Results for point defects in crystals that contain bismuth: maximum gap near the Fermi level and distance to the site's neighbours

I used GPAW with PBEsol to calculate the maximum gap near the Fermi level and distance to the site's neighbours for 11 point defects in crystals that contain bismuth. The table gives the values I obtained.

| crystal | crystal structure | defect | max. gap near the Fermi level (eV) | mean distance to neighbours (Å) |
|---|---|---|---|---|
| Ca3BiN | Pm-3m | 25% Sn | 0.21 | 3.4092 |
| BiSb3Te6 | – | I-doped, sheet, cell of 20 atoms | 0.51 | 3.2391 |
| ScBi2SbTe6 | – | Pb-doped, sheet, cell of 20 atoms | 0.85 | 3.1756 |
| InBi2SbTe6 | – | Pb-doped, sheet, cell of 20 atoms | 0.33 | 3.1281 |
| Cs2AgBiBr6 | Fm-3m | Sb-doped, cell of 40 atoms | 0.81 | 2.7915 |
| Bi2Sb2Te5Se | – | 10% As, sheet | 0.64 | 2.7610 |
| Bi2S3 | – | 4.76% P, sheet | 0.80 | 2.6987 |
| BiSbTeSe2 | – | P-doped, sheet, cell of 20 atoms | 0.81 | 2.6683 |
| BiSbTe2S | – | 25% P, sheet | 0.82 | 2.6643 |
| BiSb3Te5Se | – | 10% P, sheet | 0.69 | 2.6328 |
| InBiPBr | – | 25% S, sheet | 0.43 | 2.5891 |

For these crystals, knowing the distance to the site's neighbours does not tell me much about the maximum gap near the Fermi level.